The table below lists the maximum atomic spin moment, distance to the site's neighbours and maximum gap near the Fermi level of 8 point defects in crystals that contain hafnium, all calculated with PBEsol in VASP 6.6.1.

| crystal | crystal structure | defect | max. spin moment of an atom (μB) | mean distance to neighbours (Å) | max. gap near the Fermi level (eV) |
|---|---|---|---|---|---|
| HfO2 | P2_1/c | 25% Y | 0.219 | 2.27 | 4.023 |
| HfTiO4 | C2/m | 16.7% Bi | 0.194 | 2.21 | 1.808 |
| HfTi3O8 | P2/m | 6.25% Cl | 0.378 | 2.37 | 1.788 |
| Zr3HfO8 | P-4m2 | 12.5% N | 0.510 | 2.16 | 1.335 |
| HfSnO4 | Cmmm | 25% N, −0.8% biaxial strain in the (010) plane | 0.530 | 2.09 | 1.057 |
| ZrHfO4 | P2_1/m | 6.25% N | 0.421 | 2.08 | 2.943 |
| Zr2HfTiO8 | P-42m | V-doped, cell of 24 atoms | 0.956 | 2.16 | 1.718 |
| ZrHfGe2O8 | I-4 | Bi-doped, cell of 24 atoms | 0.177 | 2.10 | 2.244 |

A larger maximum atomic spin moment tends to go with a smaller maximum gap near the Fermi level in this table. The trend is not without exceptions. The maximum atomic spin moment of HfO2 with 25% Y is larger than that of Bi-doped ZrHfGe2O8, 0.219 μB compared with 0.177 μB, but the maximum gap near the Fermi level of HfO2 with 25% Y is larger: 4.023 eV against 2.244 eV.